The table holds calculated gap between filled and empty levels and maximum atomic spin moment. It covers 9 point defects in crystals that contain tin. The method is RPBE, and the program is SIESTA 5.4.2. Geometries were taken from a PBEsol relaxation done beforehand.

| crystal | crystal structure | defect | gap between filled and empty levels (eV) | max. spin moment of an atom (μB) |
|---|---|---|---|---|
| Na4SnO4 | P-1 | Sn vacancy, cell of 35 atoms | 0.219 | 0.98 |
| Sn3N4 | P6_3/m | C-doped, cell of 28 atoms | 0.332 | 0.79 |
| TiSiGeSnO8 | Imm2 | P-doped, cell of 36 atoms | 0.666 | 0.72 |
| SnO2 | rutile | Sn vacancy, cell of 23 atoms | 0.000 | 0.65 |
| Zn2Sn3O8 | P6_3mc | Zn vacancy (4-fold site), cell of 25 atoms | 0.073 | 0.45 |
| GeSnS4 | I-4 | Bi-doped, cell of 30 atoms | 0.226 | 0.20 |
| Si4GeSnN8 | P1 | Ga-doped, cell of 28 atoms | 0.000 | 0.17 |
| MgZnSn2O6 | R3 | Bi-doped, cell of 40 atoms | 0.000 | 0.15 |
| SiGe6Sn5 | P3m1 | Ge vacancy (site 4 of 6), cell of 35 atoms | 0.000 | 0.00 |

A larger maximum atomic spin moment tends to go with a larger gap between filled and empty levels. The Sn vacancy in Na4SnO4 and P-doped TiSiGeSnO8 are one exception to this. The maximum atomic spin moment of the Sn vacancy in Na4SnO4 is larger (0.98 μB against 0.72 μB). Its gap between filled and empty levels is smaller (0.219 eV against 0.666 eV).